**Point defects in crystals that contain sulfur: distance to the site's neighbours, substitution energy and change in volume per atom**

The table below lists the distance to the site's neighbours, substitution energy and change in volume per atom of 12 point defects in crystals that contain sulfur, all calculated with r2SCAN in GPAW 26.7.0.

```
crystal,crystal structure,defect,mean distance to neighbours (Å),substitution energy (eV),change in volume (%)
Pb3TeS2,P-3m1,"Se-doped, cell of 24 atoms",3.12,-0.4,-1.33
SnPb3S4,P4/mmm,"Tl-doped, cell of 32 atoms",3.12,0.0,0.14
ZrSO,P4/nmm,"As-doped, cell of 24 atoms",2.95,2.9,1.15
InAgS2,I-42d,"Pb-doped, cell of 32 atoms",2.83,1.0,3.49
CuInS2,P-4m2,"Br-doped, cell of 32 atoms",2.82,1.2,2.94
Hg3Te2S,P3m1,"Cd-doped, cell of 24 atoms",2.80,-0.7,-0.16
ZrSnSe2S2,Cc,"Sb-doped, cell of 24 atoms",2.68,0.6,0.27
Hf2Sn2TeS7,Cm,"Sb-doped, cell of 24 atoms",2.62,4.4,0.60
GaCuS2,I-42d,"Sn-doped, cell of 32 atoms",2.57,2.1,2.49
Co2NiS4,spinel,"Sb-doped, cell of 28 atoms",2.45,2.1,5.59
Zn2SeS,P6_3mc,"Al-doped, cell of 32 atoms",2.38,1.3,1.13
WS3,ReO3 type,"Mo-doped, cell of 32 atoms",2.34,0.1,0.06
```

There is a general tendency for the change in volume per atom to be larger in crystals whose substitution energy is higher. Counterexample: Sb-doped Hf2Sn2TeS7, substitution energy 4.4 eV, change in volume per atom 0.60 %, against Pb-doped InAgS2, substitution energy 1.0 eV, change in volume per atom 3.49 %. The substitution energy is higher for Sb-doped Hf2Sn2TeS7, the change in volume per atom smaller. Of all entries, Sb-doped Hf2Sn2TeS7 has the highest substitution energy at 4.4 eV, and Cd-doped Hg3Te2S has the lowest substitution energy at -0.7 eV.

All defects are neutral, and their energies refer to atoms exchanged with the pure elements.